The mean nearest-neighbour distance and density of crystals of space group P4/nmm that contain oxygen

For 7 crystals of space group P4/nmm that contain oxygen, the table gives the mean nearest-neighbour distance and density. The values come from calculations with LAK, carried out in VASP. Unlike the other columns, the mean atomic mass requires no calculation beyond the formula.

| crystal | mean nearest-neighbour distance (Å) | density (g/cm³) | mean atomic mass (u) |
|---|---|---|---|
| NbPO5 | 1.590 | 3.9 | 29.1 |
| TaPO5 | 1.607 | 5.8 | 41.7 |
| WO3 | 1.824 | 6.8 | 58.0 |
| MgPbO2 | 2.169 | 5.8 | 65.9 |
| LaOF | 2.402 | 5.9 | 58.0 |
| LaClO | 2.669 | 5.2 | 63.5 |
| LaIO | 2.797 | 5.5 | 93.9 |

Where the mean atomic mass is higher, the mean nearest-neighbour distance is usually larger too. One exception is MgPbO2. Its mean atomic mass of 65.9 u exceeds the 58.0 u of LaOF, but its mean nearest-neighbour distance (2.169 Å) is smaller than that of LaOF (2.402 Å). The mean nearest-neighbour distance is largest for LaIO (2.797 Å). It is smallest for NbPO5 (1.590 Å).